## Calculated Young's modulus, volume per atom, elastic constant C12 and elastic constant C44 for crystals that contain germanium

Below you find the Young's modulus, volume per atom, elastic constant C12 and elastic constant C44 for 10 crystals that contain germanium. The numbers are calculated values. We used r2SCAN in the unnamed plane-wave code.

| crystal | structure | Young's modulus (GPa) | volume per atom (Å³) | C12 (GPa) | C44 (GPa) |
|---|---|---|---|---|---|
| Nb3GeO8 | P4/mmm | 197.43 | 10.4 | 237 | 27 |
| Si7GeC8 | P3m1 | 455.60 | 10.5 | 108 | 167 |
| Fe6Ge2B | P-62m | 219.12 | 11.4 | 126 | 110 |
| TiMnRhGe | F-43m | 298.20 | 13.1 | 145 | 117 |
| TaWSi2Ge2 | P4mm | 381.25 | 14.7 | 131 | 194 |
| Ti2InGe | P6_3/mmc | 123.52 | 19.4 | 59 | 79 |
| Ca6SiGeN2 | Fm-3m | 102.04 | 21.9 | 38 | 46 |
| Si7Ge8Sn | F-43m | 141.25 | 22.2 | 49 | 71 |
| GeSn | zinc blende | 88.99 | 28.8 | 37 | 45 |
| GeSn4Te5 | R-3m | 79.29 | 31.1 | 17 | 50 |

GeSn4Te5 has the largest volume per atom in the table, at 31.1 Å³. Nb3GeO8 has the smallest volume per atom, at 10.4 Å³. Crystals with a larger volume per atom tend to have a lower elastic constant C12. Take TiMnRhGe and Si7GeC8. The volume per atom of TiMnRhGe is larger, 13.1 Å³ against 10.5 Å³. But its elastic constant C12 is higher, 145 GPa against 108 GPa. Compare Nb3GeO8 with Si7GeC8. The volume per atom is almost equal (10.4 Å³ and 10.5 Å³). The elastic constant C12 is not: 237 GPa for Nb3GeO8, 108 GPa for Si7GeC8. The 3 crystals that contain tin have a mean volume per atom of 27.4 Å³. For the others the mean is 14.5 Å³.